**Calculated change in volume per atom and distance to the site's neighbours, point defects in crystals that contain bromine**

This table holds change in volume per atom and distance to the site's neighbours of 12 point defects in crystals that contain bromine. None of it is measured. I calculated everything with PET-OMat-S+D3(BJ) in UPET 0.3.1.

```json
[
  {"crystal": "In2PBr", "crystal structure": "Pmn2_1", "defect": "Te-doped, cell of 32 atoms", "change in volume (%)": 2.216, "mean distance to neighbours (Å)": 2.7832},
  {"crystal": "NaBr", "crystal structure": "rock salt", "defect": "Pb-doped, cell of 32 atoms", "change in volume (%)": 2.183, "mean distance to neighbours (Å)": 3.0482},
  {"crystal": "AuBr", "crystal structure": "P4_2/ncm", "defect": "12.5% Cd, +1.2% biaxial strain in the (001) plane", "change in volume (%)": 1.625, "mean distance to neighbours (Å)": 2.7700},
  {"crystal": "La2Br3Cl3", "crystal structure": "Pm", "defect": "8.33% Se", "change in volume (%)": 0.966, "mean distance to neighbours (Å)": 3.3598},
  {"crystal": "NbBr4", "crystal structure": "C2/m", "defect": "12.5% Te", "change in volume (%)": 0.633, "mean distance to neighbours (Å)": 2.6876},
  {"crystal": "MgCdI2Br2", "crystal structure": "Pmm2", "defect": "12.5% Te", "change in volume (%)": 0.508, "mean distance to neighbours (Å)": 2.7502},
  {"crystal": "RbBr", "crystal structure": "P4/mmm", "defect": "6.25% Se, +1% biaxial strain in the (001) plane", "change in volume (%)": 0.349, "mean distance to neighbours (Å)": 3.4794},
  {"crystal": "Bi2BrClO2", "crystal structure": "P4mm", "defect": "Cd-doped, cell of 24 atoms", "change in volume (%)": -0.258, "mean distance to neighbours (Å)": 2.3739},
  {"crystal": "Ti2BrN2Cl", "crystal structure": "Pmm2", "defect": "S-doped, cell of 24 atoms", "change in volume (%)": -0.770, "mean distance to neighbours (Å)": 2.3434},
  {"crystal": "Rb3KSe2Br6Cl6", "crystal structure": "R3m", "defect": "Pt-doped, cell of 36 atoms", "change in volume (%)": -1.043, "mean distance to neighbours (Å)": 2.4200},
  {"crystal": "Mg2IBr3", "crystal structure": "P3m1", "defect": "Cu-doped, cell of 24 atoms", "change in volume (%)": -1.274, "mean distance to neighbours (Å)": 2.6563},
  {"crystal": "Cs2SnBr6", "crystal structure": "Fm-3m", "defect": "16.7% Se", "change in volume (%)": -2.351, "mean distance to neighbours (Å)": 2.5987}
]
```

Of all entries, Te-doped In2PBr has the largest change in volume per atom (2.216 %) and Cs2SnBr6 with 16.7% Se the smallest (-2.351 %). Where the change in volume per atom is larger, the distance to the site's neighbours is mostly larger as well. Compare AuBr with 12.5% Cd and RbBr with 6.25% Se. The change in volume per atom of AuBr with 12.5% Cd is larger (1.625 % against 0.349 %), but its distance to the site's neighbours, 2.7700 Å, is smaller than that of RbBr with 6.25% Se, 3.4794 Å.